Values of longitudinal speed of sound and shear modulus for 14 crystals that contain carbon. They were calculated in UPET with PET-OMAD-S.

```
crystal           longitudinal speed of sound (km/s)  shear modulus (GPa)
Y3TlC (Pm-3m)                                   4.83                 63.6
SiGe4SnC6 (Cm)                                  7.74                128.6
Hf4C3O (Cmmm)                                   5.71                150.4
Ta2GeC (Immm)                                   4.70                 76.5
HfV3C4 (Pm-3m)                                  7.88                167.6
Si4GePb2C5 (Cm)                                 4.37                 29.1
Zr2Nb4C3 (P-3m1)                                5.66                 56.5
Ge3C (Pmn2_1)                                   5.61                 58.7
ZrHfC2 (P4/mmm)                                 6.57                147.3
HfVCN (R3m)                                     6.86                167.3
Ta3VC2N2 (P3m1)                                 6.40                173.7
HfTaWC3 (P3m1)                                  6.00                167.0
Nb2SiC (P-6m2)                                  6.91                100.4
HfTiC (R3m)                                     4.80                 60.7
```

The longitudinal speed of sound follows the shear modulus in most cases. A higher shear modulus tends to mean a higher longitudinal speed of sound. Ta2GeC goes against this: its shear modulus is higher than that of Zr2Nb4C3 (76.5 GPa against 56.5 GPa), yet its longitudinal speed of sound is lower (4.70 km/s against 5.66 km/s). Mean longitudinal speed of sound: 7.05 km/s for the 3 crystals that contain vanadium, 5.72 km/s for the rest.